Density of states near the Fermi level and defect formation energy: calculated values for point defects in crystals that contain platinum

Below are the density of states near the Fermi level and defect formation energy of 9 point defects in crystals that contain platinum. Each value was computed with PBEsol in ABINIT 10.8.3.

<table>
<tr><th>crystal</th><th>crystal structure</th><th>defect</th><th>DOS within 0.4 eV of the Fermi level (states/eV per atom)</th><th>defect formation energy (eV)</th></tr>
<tr><td>PtMo3</td><td>Pm-3n</td><td>Pt vacancy, cell of 31 atoms</td><td>0.95</td><td>3.580</td></tr>
<tr><td>TiPt</td><td>Pmma</td><td>Ti vacancy, cell of 31 atoms</td><td>1.00</td><td>2.473</td></tr>
<tr><td>Pt2MoSi3</td><td>Pmc2_1</td><td>B interstitial, cell of 25 atoms</td><td>0.31</td><td>1.948</td></tr>
<tr><td>Y2Pt2SiTe</td><td>R3m</td><td>Pt-on-Te antisite, cell of 24 atoms</td><td>0.33</td><td>1.821</td></tr>
<tr><td>Ag3Pt</td><td>Cu3Au type</td><td>Ag vacancy, cell of 31 atoms</td><td>0.35</td><td>1.339</td></tr>
<tr><td>AlGaPt10P2</td><td>Pmmm</td><td>Pt vacancy (site 2 of 4), cell of 27 atoms</td><td>0.23</td><td>1.197</td></tr>
<tr><td>Pt2Si</td><td>P-62m</td><td>Si vacancy (9-fold site), cell of 26 atoms</td><td>0.37</td><td>0.911</td></tr>
<tr><td>AlPtMo6</td><td>Pm-3</td><td>Pt-on-Al antisite, cell of 32 atoms</td><td>0.74</td><td>0.663</td></tr>
<tr><td>AuPt3</td><td>C2/c</td><td>Pt-on-Au antisite, cell of 32 atoms</td><td>1.19</td><td>0.057</td></tr>
</table>

The density of states near the Fermi level is highest for the Pt-on-Au antisite in AuPt3 (1.19 states/eV per atom) and lowest for the Pt vacancy in AlGaPt10P2 (0.23 states/eV per atom). Here the defect formation energy and the density of states near the Fermi level do not vary together in any recognizable way. Among the 3 crystals that contain silicon, the density of states near the Fermi level averages 0.34 states/eV per atom, and among the others it averages 0.74 states/eV per atom. Energies of the defects refer to the neutral state and to exchange of atoms with the pure elements.